We report the band gaps of 14 crystals that contain scandium. The values were obtained from LDA calculations in FLEUR. Structural relaxation was carried out earlier with a separate method, PBEsol. Unlike the other columns, the mean atomic mass was not calculated but taken from the formula.

| crystal | band gap (eV) | mean atomic mass (u) |
|---|---|---|
| ScNi5 (P6/mmm) | 0.0 | 56.40 |
| Sc5GaN6 (P-6m2) | 0.9 | 31.55 |
| ScNbO4 (P-4m2) | 1.8 | 33.64 |
| Y2ScGaN4 (Cm) | 0.7 | 43.56 |
| ScAlIn2N4 (Cmmm) | 1.0 | 44.70 |
| ScNbAs2 (P-6m2) | 0.0 | 71.93 |
| Sc2Ni2SnTe (R3m) | 0.2 | 75.60 |
| BaScGeH (P-6m2) | 0.0 | 63.98 |
| ScAl2In3N6 (Cm) | 1.2 | 43.95 |
| ScCuSi (P-62m) | 0.0 | 45.53 |
| Sc2AlN3 (C2/c) | 0.4 | 26.49 |
| Sc2Ti2O7 (Fd-3m) | 2.2 | 27.06 |
| GdScIn (P6_3/mmc) | 0.0 | 105.68 |
| ScGaO3 (P6_3/mmc) | 2.8 | 32.54 |

There is a tendency for the band gap to be smaller where the mean atomic mass is higher. The tendency does not hold for ScNbO4 and Sc2AlN3. Although ScNbO4 has a higher mean atomic mass, 33.64 u compared with 26.49 u, its band gap of 1.8 eV is larger than the 0.4 eV of Sc2AlN3. The comparison of Sc2Ni2SnTe with ScNi5 also departs from the tendency. The mean atomic mass is 75.60 u for Sc2Ni2SnTe and 56.40 u for ScNi5, so it is higher for Sc2Ni2SnTe. The band gap of Sc2Ni2SnTe, 0.2 eV, is nonetheless larger than the 0.0 eV obtained for ScNi5.